**Crystals of space group Pmm2 that contain sulfur with their computed formation energy and lattice parameter a**

We calculated the formation energy and lattice parameter a for 12 crystals of space group Pmm2 that contain sulfur using LDA in SIESTA, and the results are gathered in the table. Keep in mind that the mean atomic mass is simply worked out from the formula and is not an output of the calculations.

```
crystal      formation energy (eV/atom)  mean atomic mass (u)   a (Å)
PdPtTeS                          -0.225                115.29  3.6229
Mg2Hg2Te3S                       -0.572                108.08  4.4670
Mg2ZnHgTe3S                      -0.617                 91.18  4.3281
TaW2SnS8                         -0.832                 76.98  3.2811
TaNbW2S8                         -1.212                 74.83  3.1989
Mg2Zn2Te3S                       -0.658                 74.28  4.2493
Mg3CdTe2SeS                      -0.922                 68.94  4.3391
WMoSn2S8                         -0.573                 64.47  3.3176
VW2MoS8                          -1.149                 64.25  3.1289
VReMo2S8                         -1.054                 57.13  3.1201
V2WMoS8                          -1.122                 53.18  3.1210
KGaSO                            -1.434                 39.22  3.2568
```

Crystals with a larger lattice parameter a tend to have a higher formation energy as well, though the trend has exceptions. A case that breaks the pattern is Mg3CdTe2SeS. Its lattice parameter a of 4.3391 Å is larger than the 3.3176 Å of WMoSn2S8, and yet its formation energy, at -0.922 eV/atom, is lower than the -0.573 eV/atom of WMoSn2S8. Of all entries, Mg2Hg2Te3S has the largest lattice parameter a (4.4670 Å) and VReMo2S8 has the smallest lattice parameter a (3.1201 Å).